**Computed mean nearest-neighbour distance, band gap and density for crystals of space group R3m that contain tellurium**

For 10 crystals of space group R3m that contain tellurium I have computed the mean nearest-neighbour distance, band gap and density with optPBE-vdW, using VASP 6.6.1. The results are collected in the table below. The mean atomic mass in the table is not a result of the calculations. It follows directly from the chemical formula.

| crystal | mean atomic mass (u) | mean nearest-neighbour distance (Å) | band gap (eV) | density (g/cm³) |
|---|---|---|---|---|
| ZnInBiTe | 129.2 | 2.80 | 0.00 | 6.046 |
| ZnInSbTe | 107.4 | 2.73 | 0.00 | 5.291 |
| NbTe2 | 116.0 | 2.83 | 0.00 | 6.845 |
| Ga2TeSe2 | 85.0 | 2.67 | 0.00 | 5.647 |
| ScGe2BiTe5 | 115.2 | 2.93 | 0.15 | 5.974 |
| Sn4TeSeS6 | 72.8 | 2.66 | 0.22 | 4.611 |
| ZnInPTe | 84.7 | 2.51 | 0.24 | 4.970 |
| Sb2TeSe2 | 105.8 | 2.96 | 0.41 | 5.774 |
| Sc2TeSe2 | 75.1 | 2.76 | 0.50 | 4.663 |
| WTe2 | 146.3 | 2.76 | 0.97 | 8.939 |

On the whole, crystals with a higher mean atomic mass also have a higher density, although the rule is not without exceptions. A counterexample: ZnInBiTe (mean atomic mass 129.2 u, density 6.046 g/cm³) and NbTe2 (mean atomic mass 116.0 u, density 6.845 g/cm³). The mean atomic mass of ZnInBiTe is higher, yet its density is lower. Despite its heavier atoms, ZnInBiTe is less dense than NbTe2. The reason is the volume per atom, 35.48 Å³ for ZnInBiTe and 28.15 Å³ for NbTe2.